Listed below are 16 crystals that contain titanium together with their densities, as obtained from calculations with PET-OMAD-S in UPET. The column for mean atomic mass requires no calculation, since it is determined by the chemical formula.

| crystal | mean atomic mass (u) | density (g/cm³) |
|---|---|---|
| Ti2AlW2C3 (P3m1) | 65.8 | 9.323 |
| LuTiN2 (P4/mmm) | 62.7 | 9.576 |
| HfTiSiGe (Pm) | 81.8 | 8.397 |
| HfTi3N4 (C2/m) | 47.3 | 7.955 |
| Ti2CdSi (I4/mmm) | 59.1 | 6.177 |
| LiTi4CuS8 (F-43m) | 37.0 | 3.518 |
| HfTi3N4 (R-3m) | 47.3 | 7.990 |
| SrCaTi2O6 (I-42m) | 31.9 | 4.656 |
| Ti3TaSi8 (Pmm2) | 45.8 | 5.405 |
| TiInAu (half-Heusler) | 119.9 | 9.791 |
| HfTiSi4 (Amm2) | 56.4 | 6.285 |
| SrTiO3 (cubic perovskite) | 36.7 | 5.177 |
| Ti2SiGe3 (C2) | 57.0 | 6.283 |
| TiZnPt2 (Heusler) | 125.9 | 14.236 |
| HfTi2Si3C6 (Cm) | 35.9 | 4.936 |
| ZrTiC2 (R-3m) | 40.8 | 5.985 |

The data suggest that density and mean atomic mass are linked, in the sense that a higher mean atomic mass is mostly found together with a higher density. Against this tendency, HfTi3N4 (R-3m) has a higher density than Ti2CdSi (7.990 g/cm³ and 6.177 g/cm³) but a lower mean atomic mass (47.3 u and 59.1 u).

Ti2CdSi has the heavier atoms, yet it is less dense than HfTi3N4 (R-3m). Its atoms take up more room (15.9 Å³ against 9.8 Å³ per atom), and that accounts for the difference in density. The density ranges from 3.518 g/cm³ for LiTi4CuS8 to 14.236 g/cm³ for TiZnPt2.